With PBEsol in VASP 6.6.1, the formation energy and maximum zone-centre phonon frequency without LO shift were calculated for 9 crystals of space group P6_3/mmc. The table collects the results. The column for mean atomic mass comes straight from the formula of each crystal, not from the calculations.

| crystal | formation energy (eV/atom) | mean atomic mass (u) | max. phonon at Γ, no LO shift (cm⁻¹) |
|---|---|---|---|
| Cs3AgS | −0.449 | 107.73 | 219.72 |
| Ni3Sb | −0.182 | 74.46 | 266.60 |
| LiGePb | −0.055 | 95.59 | 295.68 |
| InAuO2 | −1.036 | 85.95 | 658.59 |
| KNbO2 | −2.237 | 41.00 | 660.51 |
| Ti3TaC2 | −0.625 | 58.10 | 676.46 |
| NaNbO2 | −2.360 | 36.97 | 685.05 |
| LiNbO2 | −2.533 | 32.96 | 704.40 |
| CaMoN2 | −1.116 | 41.01 | 752.38 |

Of all entries, CaMoN2 has the highest maximum zone-centre phonon frequency without LO shift (752.38 cm⁻¹) and Cs3AgS the lowest (219.72 cm⁻¹). Crystals with a higher mean atomic mass mostly have a lower maximum zone-centre phonon frequency without LO shift, though not every pair follows this. For CaMoN2 and NaNbO2 the tendency is reversed: mean atomic mass 41.01 u against 36.97 u, maximum zone-centre phonon frequency without LO shift 752.38 cm⁻¹ against 685.05 cm⁻¹, so CaMoN2 has the higher mean atomic mass but the higher maximum zone-centre phonon frequency without LO shift. A mean maximum zone-centre phonon frequency without LO shift of 677.14 cm⁻¹ is found for the 4 crystals that contain oxygen, and one of 442.17 cm⁻¹ for all others. The maximum zone-centre phonon frequency without LO shift decreases steadily down the group: LiNbO2 704.40 cm⁻¹, NaNbO2 685.05 cm⁻¹, KNbO2 660.51 cm⁻¹.